Here you find 9 films with (110) faces with their density of states near the Fermi level and work function, each calculated with PBE in Quantum ESPRESSO.

| crystal | crystal structure | film | DOS within 0.2 eV of the Fermi level (states/eV per atom) | work function (eV) |
|---|---|---|---|---|
| Li3Y2Ag5(110) | – | 11 Å, Y at the surface | 0.69 | 2.976 |
| PtW(110) | P4/mmm | 11.6 Å | 0.90 | 4.658 |
| In2Sb(110) | – | 15 Å, Sb at the surface | 0.58 | 4.604 |
| TiZn2Cu(110) | – | 8 Å, Ti at the surface | 1.07 | 4.537 |
| NaTl(110) | CsCl type | 16.3 Å | 0.54 | 2.868 |
| Mo(110) | bcc | 4.5 Å | 1.06 | 4.372 |
| Ni2AuPt(110) | – | 8 Å, Au at the surface | 1.43 | 5.126 |
| LaBi(110) | rock salt | 7.1 Å | 0.57 | 3.433 |
| Sn(110) | I4_1/amd | 6.3 Å | 1.03 | 4.043 |

The work function is largest for Ni2AuPt(110), at 5.126 eV, and smallest for NaTl(110), at 2.868 eV. Sort the table by work function, and the density of states near the Fermi level mostly increases along with it. Compare In2Sb(110) and Sn(110): the work function is 4.604 eV for In2Sb(110) and 4.043 eV for Sn(110), while the density of states near the Fermi level is 0.58 states/eV per atom and 1.03 states/eV per atom. So In2Sb(110) has the larger work function but a lower density of states near the Fermi level.